# Formation energy and volume per atom across a set of crystals of space group P2_1

The table below gives the formation energy and volume per atom of 11 crystals of space group P2_1, calculated with r2SCAN in GPAW.

```
crystal     formation energy (eV/atom)  volume per atom (Å³)
HfWO4                          −2.7159                  10.9
Pd2Bi2TeSe                     −0.3704                  24.2
Ge4SnC                          0.3115                  20.0
NaAgGeS3                       −0.6471                  23.8
LiAgGeS3                       −0.6809                  21.4
SiGe4Sn                         0.0425                  24.0
SiCO4                          −1.8801                  10.6
Ru2SiGe                        −0.4483                  13.7
Ba2SnPbS4                      −1.5362                  30.4
KAgGeS3                        −0.7033                  25.3
Pd4Si3Ge                       −0.4728                  15.2
```

The formation energy runs from −2.7159 eV/atom for HfWO4 up to 0.3115 eV/atom for Ge4SnC. For this set of crystals, volume per atom and formation energy appear to be unrelated. Averaged over the 7 crystals that contain germanium, the formation energy is −0.3712 eV/atom, compared with −1.6257 eV/atom for the remaining ones. Do not expect every group to give a clean trend: in LiAgGeS3 −0.6809 eV/atom, NaAgGeS3 −0.6471 eV/atom, KAgGeS3 −0.7033 eV/atom the formation energy does not rise or fall throughout.